I used GPAW 26.7.0 with r2SCAN to calculate the densities of states near the Fermi level for 9 crystals of two elements. The table gives the values I obtained. All structures were taken from an earlier relaxation with PBEsol. Unlike the other columns, the mean atomic mass comes from the formula and not from the calculations.

| crystal | structure | DOS within 0.2 eV of the Fermi level (states/eV per atom) | mean atomic mass (u) |
|---|---|---|---|
| Ta3Ga2 | P4/mbm | 0.29 | 136.46 |
| WGe | Pmma | 0.89 | 128.24 |
| TaRu2 | cubic Laves | 1.14 | 127.70 |
| WMo2 | I4/mmm | 0.51 | 125.25 |
| In4Cu | Ccce | 0.34 | 104.57 |
| Sn5C3 | P-43m | 0.22 | 78.70 |
| V2Se5 | I4/mmm | 0.68 | 70.96 |
| MgPd | CsCl type | 0.41 | 65.36 |
| WF3 | R-3c | 1.00 | 60.21 |

As far as this table shows, the density of states near the Fermi level does not follow the mean atomic mass in any obvious way. TaRu2 and WMo2 have nearly the same mean atomic mass (127.70 u and 125.25 u), but their densities of states near the Fermi level are clearly different, at 1.14 states/eV per atom and 0.51 states/eV per atom. If I only take the 3 crystals that contain tungsten, the mean density of states near the Fermi level is 0.80 states/eV per atom. The other crystals give a mean of 0.51 states/eV per atom.